Formation energy, mean nearest-neighbour distance and density of crystals that contain actinium

The formation energy, mean nearest-neighbour distance and density of 6 crystals that contain actinium follow. They were calculated with VASP, using r2SCAN.

```
crystal             formation energy (eV/atom)  mean nearest-neighbour distance (Å)  density (g/cm³)
Ac4LiHgGe2 (R-3m)                        -0.48                               3.3692             8.44
Ac4CdHgGe2 (R-3m)                        -0.53                               3.4284             9.04
AcLa3 (Cu3Au type)                        0.01                               3.8141             6.81
Ac3Ge (P6_3/mmc)                         -0.20                               3.4379             8.91
Ac3Si (P6_3/mmc)                         -0.09                               3.4049             8.54
Ac3La (Cu3Au type)                        0.01                               3.9630             7.73
```

- The formation energy and the density tend to move in opposite directions. A higher formation energy usually comes with a lower density.
- Compare Ac3Ge and Ac4LiHgGe2. The formation energy of Ac3Ge is higher: -0.20 eV/atom against -0.48 eV/atom. But its density is higher: 8.91 g/cm³ against 8.44 g/cm³.
- Crystals that contain germanium: 3 entries, mean density 8.80 g/cm³. All others: mean density 7.69 g/cm³.